Table of mean nearest-neighbour distance and energy above the bulk for sheets that contain selenium

All entries in the table come from SevenNet-l3i5+D3(BJ) calculations in SevenNet and give the mean nearest-neighbour distance and energy above the bulk of 9 sheets that contain selenium.

```
crystal,form,mean nearest-neighbour distance (Å),energy above the bulk (J/m²)
BiSb3Te2Se4,single layer,2.8523,0.4
W3MoSe2S6,single layer,2.4295,0.6
PtSn2Se2S4,single layer,2.5177,0.4
W4Se7S,2 layers,2.4990,0.6
Sn3Se2S4,single layer,2.6105,0.3
HfSn3Se8,single layer,2.7035,0.4
MoSe2,2 layers,2.5325,0.6
Bi2SeS2,single layer,2.7962,0.3
WMo2Se3S3,2 layers,2.4480,0.6
```

- The mean nearest-neighbour distance is largest for BiSb3Te2Se4, at 2.8523 Å, and smallest for W3MoSe2S6, at 2.4295 Å.
- The mean nearest-neighbour distance is usually smaller where the energy above the bulk is higher.
- Exceptions exist. One is BiSb3Te2Se4, whose energy above the bulk of 0.4 J/m² is higher than the 0.3 J/m² of Sn3Se2S4, while its mean nearest-neighbour distance of 2.8523 Å is larger than the 2.6105 Å of Sn3Se2S4.